The table lists substitution energy and distance to the site's neighbours for 14 point defects in crystals that contain oxygen, calculated with SevenNet-0 in SevenNet 0.13.0.

```
crystal    crystal structure                                                              defect  substitution energy (eV)  mean distance to neighbours (Å)
K3Ta2NbO9             P4/mmm                                           F-doped, cell of 60 atoms                      -0.8                           2.2219
Al3InO6                   R3                                          Pb-doped, cell of 40 atoms                       2.5                           2.2841
RuO2                    Pa-3                                           H-doped, cell of 24 atoms                       2.7                           2.0450
SnSO                   P2_13                                           F-doped, cell of 48 atoms                      -0.8                           2.3590
Cu2O                P4_2/nnm  P-doped, +0.8% biaxial strain in the (001) plane, cell of 24 atoms                       1.8                           2.1411
MgZnCdO3                P3m1                                           N-doped, cell of 24 atoms                       4.0                           2.2449
GaInCu2O4              P-3m1                                          Si-doped, cell of 32 atoms                      -1.1                           1.8722
LaLuO3                  P3m1                                          Sc-doped, cell of 30 atoms                       0.5                           2.0602
YTaO4                   P2/c                                          Sc-doped, cell of 24 atoms                       0.6                           2.4179
CaTiSiO5                C2/c                                          Sc-doped, cell of 32 atoms                       0.2                           2.3121
SiGeO4                C222_1                                           N-doped, cell of 24 atoms                       5.0                           1.7585
BaSrO2                P4/mmm                                          Cs-doped, cell of 32 atoms                       3.9                           2.8538
In2CdO4               spinel                                           F-doped, cell of 28 atoms                      -0.7                           2.4089
Zr3O                  P6_322                                          Se-doped, cell of 24 atoms                       4.2                           2.4991
```

Of all entries, N-doped SiGeO4 reaches the highest substitution energy (5.0 eV), while Si-doped GaInCu2O4 has the lowest (-1.1 eV). The distance to the site's neighbours and the substitution energy do not follow each other in any clear way here. The distance to the site's neighbours barely differs between F-doped K3Ta2NbO9 (2.2219 Å) and N-doped MgZnCdO3 (2.2449 Å). The substitution energy does: -0.8 eV against 4.0 eV. These are neutral defects, and their energies use the pure elements as the source and sink of atoms.